A table of point defects in crystals that contain cobalt with their maximum atomic spin moment and substitution energy

The following table collects the maximum atomic spin moment and substitution energy for 9 point defects in crystals that contain cobalt. Every entry comes from a calculation with PBE in SIESTA 5.4.2.

| crystal | crystal structure | defect | max. spin moment of an atom (μB) | substitution energy (eV) |
|---|---|---|---|---|
| CoCl2 | I-42d | Ga-doped, cell of 30 atoms | 2.37 | -0.75 |
| CoNi2S4 | I4_1/amd | Bi-doped, cell of 28 atoms | 0.33 | 2.25 |
| Al2CoMo | P4/mmm | Rh-doped, cell of 32 atoms | 0.42 | -1.32 |
| CoPdO2 | R-3m | Fe-doped, cell of 28 atoms | 1.28 | -0.18 |
| CaCoAgAs2 | I-4m2 | Pd-doped, cell of 30 atoms | 1.35 | -1.55 |
| TaNbCo4 | F-43m | Zn-doped, cell of 24 atoms | 0.04 | 0.06 |
| Li6CoCl8 | Fm-3m | Zn-doped, cell of 30 atoms | 2.21 | 2.32 |
| Co3RuSi3Ge | R3 | Pt-doped, cell of 32 atoms | 0.21 | 0.23 |
| CoPtSi2 | Pmc2_1 | Mn-doped, cell of 32 atoms | 1.20 | 0.56 |

Comparing substitution energy with maximum atomic spin moment, we find no clear relation between the two in this table. The maximum atomic spin moment ranges from 0.04 μB for Zn-doped TaNbCo4 up to 2.37 μB for Ga-doped CoCl2. These are neutral defects, and the energies count atoms as exchanged with the pure elements.